For 11 crystals of space group R-3 we calculated the mean nearest-neighbour distance and density with PET-OMat-S in UPET, and the table collects the results. The column with the mean atomic mass needs no calculation at all. You can read it off the formula.

```json
[
  {"crystal": "NiAu5Sn6", "mean atomic mass (u)": 146, "mean nearest-neighbour distance (Å)": 2.73, "density (g/cm³)": 10.7},
  {"crystal": "Y3Pd4", "mean atomic mass (u)": 99, "mean nearest-neighbour distance (Å)": 2.87, "density (g/cm³)": 7.9},
  {"crystal": "HfPdO3", "mean atomic mass (u)": 67, "mean nearest-neighbour distance (Å)": 2.09, "density (g/cm³)": 8.6},
  {"crystal": "Zr3CN", "mean atomic mass (u)": 60, "mean nearest-neighbour distance (Å)": 2.28, "density (g/cm³)": 6.6},
  {"crystal": "La2TiRuO6", "mean atomic mass (u)": 52, "mean nearest-neighbour distance (Å)": 2.07, "density (g/cm³)": 7.0},
  {"crystal": "La2ScAlO6", "mean atomic mass (u)": 45, "mean nearest-neighbour distance (Å)": 2.05, "density (g/cm³)": 6.0},
  {"crystal": "MoTe3O12", "mean atomic mass (u)": 42, "mean nearest-neighbour distance (Å)": 1.93, "density (g/cm³)": 5.5},
  {"crystal": "FeNi3S8", "mean atomic mass (u)": 41, "mean nearest-neighbour distance (Å)": 2.18, "density (g/cm³)": 4.7},
  {"crystal": "Li2IrMoO6", "mean atomic mass (u)": 40, "mean nearest-neighbour distance (Å)": 1.95, "density (g/cm³)": 6.4},
  {"crystal": "ZrMnO3", "mean atomic mass (u)": 39, "mean nearest-neighbour distance (Å)": 2.08, "density (g/cm³)": 5.1},
  {"crystal": "FeAgC2O6", "mean atomic mass (u)": 28, "mean nearest-neighbour distance (Å)": 1.49, "density (g/cm³)": 4.2}
]
```

Of all the crystals here, Y3Pd4 has the largest mean nearest-neighbour distance, at 2.87 Å, and FeAgC2O6 has the smallest, at 1.49 Å. Roughly speaking, the crystals that have the larger mean nearest-neighbour distance are also the ones with the higher mean atomic mass, though there are exceptions. Not every pair fits. For FeNi3S8 the mean nearest-neighbour distance is 2.18 Å and for La2TiRuO6 it is 2.07 Å, so FeNi3S8 is ahead there. Its mean atomic mass, however, is lower: 41 u for FeNi3S8, 52 u for La2TiRuO6. There is a further exception when you compare ZrMnO3 with MoTe3O12. The mean nearest-neighbour distance of ZrMnO3 is larger (2.08 Å versus 1.93 Å). Its mean atomic mass is nevertheless lower, 39 u against 42 u for MoTe3O12.

Calculations like these do not tell us whether all of these crystals can be made, and some exist only on paper.